The density, band gap and volume per atom listed here for 13 crystals that contain oxygen are calculated values (r2SCAN+rVV10, VASP). Mean atomic masses come from the chemical formulas, not from the calculations.

```
crystal	structure	mean atomic mass (u)	density (g/cm³)	band gap (eV)	volume per atom (Å³)
NaScO2	R-3m	25.0	3.6	4.54	11.54
La3InO	Pm-3m	109.5	7.0	0.00	25.97
SiPb5O8	P-1	85.1	9.2	2.56	15.40
BiO2	fluorite	80.3	10.0	0.00	13.36
K2TaNbO6	P4/mmm	44.8	5.8	1.84	12.85
ScAlO3	cubic perovskite	24.0	4.3	1.82	9.36
HfO2	CdI2 type	70.2	8.6	4.97	13.53
VAlO3	cubic perovskite	25.2	4.5	0.00	9.22
SrCdO2	P4/mmm	58.0	6.2	0.00	15.63
LaFeO3	P4mm	48.6	6.8	1.59	11.94
SnPbBr2O2	P4mm	86.3	7.0	0.00	20.39
SnPb5O8	P-1	91.6	8.6	2.83	17.70
CaO	rock salt	28.0	3.4	4.15	13.78
```

SiPb5O8 and SnPbBr2O2 have nearly the same mean atomic mass (85.1 u and 86.3 u) but clearly different band gaps (2.56 eV and 0.00 eV). The table shows no clear relation between mean atomic mass and band gap.